Maximum atomic spin moment and density of states near the Fermi level across point defects in crystals that contain zinc

Table below has 6 point defects in crystals that contain zinc. Columns: maximum atomic spin moment and density of states near the Fermi level. All values calculated with PBE in SIESTA 5.4.2. Note on geometry. Relaxed earlier with PBEsol, a different method.

<table>
<tr><th>crystal</th><th>crystal structure</th><th>defect</th><th>max. spin moment of an atom (μB)</th><th>DOS within 0.4 eV of the Fermi level (states/eV per atom)</th></tr>
<tr><td>Mg2ZnAuSn2</td><td>R3m</td><td>Mn-doped, cell of 24 atoms</td><td>4.1</td><td>0.28</td></tr>
<tr><td>Mn2ZnTe3</td><td>P-3m1</td><td>Zn-on-Te antisite (next to 6 Mn), cell of 24 atoms</td><td>4.0</td><td>0.49</td></tr>
<tr><td>Mg6ZnCrO8</td><td>P4/mmm</td><td>P-doped, cell of 32 atoms</td><td>3.3</td><td>0.04</td></tr>
<tr><td>ZnRu2Si</td><td>P4/mmm</td><td>6.25% Fe</td><td>2.3</td><td>0.70</td></tr>
<tr><td>ZnNiSb</td><td>half-Heusler</td><td>Fe-doped, cell of 24 atoms</td><td>1.8</td><td>0.44</td></tr>
<tr><td>CaZnNiP2</td><td>I-4m2</td><td>Fe-doped, cell of 25 atoms</td><td>1.5</td><td>0.42</td></tr>
</table>

Density of states near the Fermi level and maximum atomic spin moment do not follow each other here in any clear way.